## Calculated surface energy, work function and mean nearest-neighbour distance of films that contain platinum

The table lists the surface energy, work function and mean nearest-neighbour distance of 9 films that contain platinum. All values were calculated with PBEsol in the unnamed plane-wave code.

\begin{tabular}{lrrrrr}
\hline
crystal & crystal structure & film & surface energy (J/m²) & work function (eV) & mean nearest-neighbour distance (Å) \\
\hline
AlCu3Pt4(100) & I4/mmm & 9.9 Å & 2.099 & 5.13 & 2.57 \\
Hf2AlPt2Sb(110) & I-42d & 4.4 Å & 1.855 & 4.17 & 2.57 \\
PdPtGe2(100) & Pmn2\_1 & 3.7 Å & 1.028 & 4.93 & 2.51 \\
Al2Pt(311) & antifluorite & 10.7 Å & 1.883 & 4.42 & 2.49 \\
HfPtSi(110) & Pnma & 5.0 Å & 2.243 & 4.42 & 2.49 \\
Mg2PtSn(0001) & P6\_3/mmc & 8.4 Å & 0.984 & 2.64 & 2.71 \\
Cs2Pt3Se2S2(110) & Fmm2 & 11.2 Å & 0.823 & 3.98 & 2.59 \\
Co2PtSi6(10-10) & P-3m1 & 9.9 Å & 1.863 & 4.99 & 2.28 \\
Pd3PtTe4(10-10) & P-3m1 & 3.6 Å & 0.452 & 4.66 & 2.69 \\
\hline
\end{tabular}

In most cases, a higher surface energy goes with a smaller mean nearest-neighbour distance. A counterexample is found in AlCu3Pt4(100) and Co2PtSi6(10-10). With 2.099 J/m² against 1.863 J/m², AlCu3Pt4(100) has the higher surface energy. With 2.57 Å against 2.28 Å, its mean nearest-neighbour distance is still larger than that of Co2PtSi6(10-10). Averaged over the 3 crystals that contain aluminium, the surface energy is 1.946 J/m². For the rest of the table the mean is 1.232 J/m². At 2.243 J/m², the surface energy of HfPtSi(110) is the highest in the set. At 0.452 J/m², that of Pd3PtTe4(10-10) is the lowest.